## Band gap and electron affinity for a set of films that contain oxygen

The table lists the band gap and electron affinity of 9 films that contain oxygen. All values were calculated with WC in SIESTA. The structures used here come from an earlier relaxation with PBEsol.

```
crystal	crystal structure	film	band gap (eV)	electron affinity (eV)
Al2Ga2GeO8(001)	C2/m	15.2 Å	1.36	5.40
Cu3AuO2(0001)	R-3m	5.8 Å	0.47	5.30
MgTaNbO6(101)	P-42_1m	8.4 Å	2.79	4.74
ZnSiO3(001)	C2/m	11.0 Å	3.04	4.65
TiO2(001)	I4_1/amd	7.2 Å	1.51	4.54
SiGeO4(110)	C222_1	15.0 Å	3.92	4.35
ZrTiO4(010)	P2_1/m	3.6 Å	3.50	4.09
Al2O3(100)	C2/m	17.2 Å	4.24	2.71
Na2SO4(001)	Fddd	12.3 Å	5.05	1.80
```

Of all crystals in the table, Al2Ga2GeO8(001) has the largest electron affinity, at 5.40 eV. The smallest electron affinity belongs to Na2SO4(001), at 1.80 eV. The electron affinity and the band gap tend to move in opposite directions. Where the electron affinity is larger, the band gap is mostly smaller. Compare Al2Ga2GeO8(001) with Cu3AuO2(0001). The electron affinity is larger for Al2Ga2GeO8(001) (5.40 eV) than for Cu3AuO2(0001) (5.30 eV). Still, the band gap of Al2Ga2GeO8(001) is larger, at 1.36 eV against 0.47 eV.